The table below lists electron affinity, ionisation energy, minimum direct gap and surface energy for 9 films with (110) faces. All values were calculated with r2SCAN in GPAW.

\begin{tabular}{lrrrrrr}
\hline
crystal & crystal structure & film & electron affinity (eV) & ionisation energy (eV) & minimum direct gap (eV) & surface energy (J/m²) \\
\hline
SiO2(110) & I-42d & 5.3 Å & 2.8 & 7.750 & 5.0 & 1.37 \\
Nb2O5(110) & C2/m & 11.0 Å & 4.2 & 6.969 & 2.9 & 0.74 \\
ZnS(110) & zinc blende & 5.7 Å & 3.4 & 6.229 & 3.0 & 0.59 \\
NaBr(110) & rock salt & 6.3 Å & 1.9 & 6.053 & 4.2 & 0.34 \\
AlP(110) & zinc blende & 9.7 Å & 4.6 & 5.968 & 1.6 & 1.04 \\
BAs(110) & zinc blende & 15.2 Å & 4.7 & 5.285 & 1.7 & 1.60 \\
SrS(110) & rock salt & 4.2 Å & 1.6 & 4.772 & 3.2 & 0.78 \\
Ba2S3(110) & I4\_1md & 6.2 Å & 2.1 & 4.126 & 2.0 & 0.53 \\
TiRuTe(110) & half-Heusler & 4.3 Å & 3.8 & 4.071 & 0.5 & 1.34 \\
\hline
\end{tabular}

BAs(110) has the largest electron affinity in the table, at 4.7 eV. SrS(110) has the smallest, at 1.6 eV. Crystals with a larger electron affinity mostly have a smaller minimum direct gap.

Compare SiO2(110) and SrS(110). Electron affinity: 2.8 eV and 1.6 eV. Minimum direct gap: 5.0 eV and 3.2 eV. So SiO2(110) has the larger electron affinity but the larger minimum direct gap. ZnS(110) and Ba2S3(110) are another exception. ZnS(110) has the larger electron affinity (3.4 eV against 2.1 eV), but its minimum direct gap is larger (3.0 eV against 2.0 eV). For crystals that contain sulfur (3 of them), the average electron affinity is 2.4 eV. For the others it is 3.7 eV.